**Table of band gap and electron affinity for films with (110) faces**

This entry covers 8 films with (110) faces. Their band gap and electron affinity were calculated with PBEsol, using VASP.

```
crystal          crystal structure                    film  band gap (eV)  electron affinity (eV)
SnC(110)               zinc blende         5.3 Å, H-capped            2.2                   2.442
MgO(110)                         –  7 Å, Mg at the surface            1.9                   2.728
Ge(110)                    diamond         4.0 Å, H-capped            1.8                   3.116
Ca2Ge3O8(110)                 C2/m                   5.1 Å            3.1                   3.987
InAs(110)              zinc blende                  10.8 Å            0.6                   4.223
Cs2PtI2Br4(110)                  –   8 Å, I at the surface            0.9                   4.756
BAs(110)               zinc blende                   6.7 Å            0.3                   4.899
SiN2(110)                     Pa-3                   6.3 Å            0.4                   5.106
```

The band gap ranges from 0.3 eV for BAs(110) to 3.1 eV for Ca2Ge3O8(110). The electron affinity tends to fall as the band gap rises. Some crystals do not follow this. Ca2Ge3O8(110) has a larger band gap than MgO(110), at 3.1 eV against 1.9 eV. Yet its electron affinity is larger, at 3.987 eV against 2.728 eV.